## The lattice parameter c, basal-plane product of resistivity and mean free path and c-axis Drude plasma energy of crystals of space group P-3m1 that contain germanium

For each of 8 crystals of space group P-3m1 that contain germanium, the table gives the lattice parameter c, basal-plane product of resistivity and mean free path and c-axis Drude plasma energy as calculated with PBEsol in the unnamed plane-wave code.

| crystal | c (Å) | basal-plane product of resistivity and mean free path (×10⁻¹⁶ Ω m²) | c-axis Drude plasma energy (eV) |
|---|---|---|---|
| LaAl2Ge2 | 6.93 | 13.0 | 2.1 |
| CaSi2Ge2 | 6.39 | 17.7 | 3.4 |
| CaAl2Ge2 | 7.04 | 54.9 | 1.5 |
| CuAuGe2 | 5.16 | 8.0 | 6.6 |
| CaGe2Sn2 | 6.49 | 19.1 | 3.0 |
| AlCo2Ge2 | 4.71 | 13.6 | 3.5 |
| CuAgGe2 | 5.26 | 7.8 | 6.2 |
| LaCd2Ge2 | 7.04 | 16.0 | 4.8 |

On the whole, a larger basal-plane product of resistivity and mean free path goes with a lower c-axis Drude plasma energy. One departure from the tendency involves CaSi2Ge2 and LaAl2Ge2. Although CaSi2Ge2 has the larger basal-plane product of resistivity and mean free path of the two, at 17.7 ×10⁻¹⁶ Ω m² against 13.0 ×10⁻¹⁶ Ω m², its c-axis Drude plasma energy of 3.4 eV is higher than the 2.1 eV of LaAl2Ge2. The largest basal-plane product of resistivity and mean free path in the table belongs to CaAl2Ge2, at 54.9 ×10⁻¹⁶ Ω m², and the smallest to CuAgGe2, at 7.8 ×10⁻¹⁶ Ω m².